The table lists elastic constant C44, elastic constant C12, mean nearest-neighbour distance and elastic constant C33 for 9 crystals of space group R-3m, calculated with MACE-MPA-0 in MACE.

| crystal | C44 (GPa) | C12 (GPa) | mean nearest-neighbour distance (Å) | C33 (GPa) |
|---|---|---|---|---|
| LuCuO2 | 21 | 71.8 | 1.937 | 280.9 |
| TaNb2VN4 | 100 | 197.1 | 2.147 | 361.1 |
| MnCuS2 | 21 | 21.0 | 2.213 | 274.5 |
| Li2ScTaCo4 | 46 | 98.2 | 2.492 | 229.6 |
| In2Fe4Co | 43 | 101.3 | 2.526 | 229.9 |
| Fe3Ni4Pt | 73 | 129.2 | 2.574 | 375.1 |
| ScMnIn2Ni4 | 30 | 91.6 | 2.609 | 223.8 |
| Mg6ZnSe7 | 36 | 38.4 | 2.732 | 118.9 |
| Mg2SbBr | 6 | 35.1 | 2.912 | 59.6 |

The mean nearest-neighbour distance ranges from 1.937 Å for LuCuO2 to 2.912 Å for Mg2SbBr. On the whole, the mean nearest-neighbour distance is smaller where the elastic constant C33 is higher. Fe3Ni4Pt is an exception: its elastic constant C33 is higher than that of MnCuS2 (375.1 GPa against 274.5 GPa), yet its mean nearest-neighbour distance is larger (2.574 Å against 2.213 Å).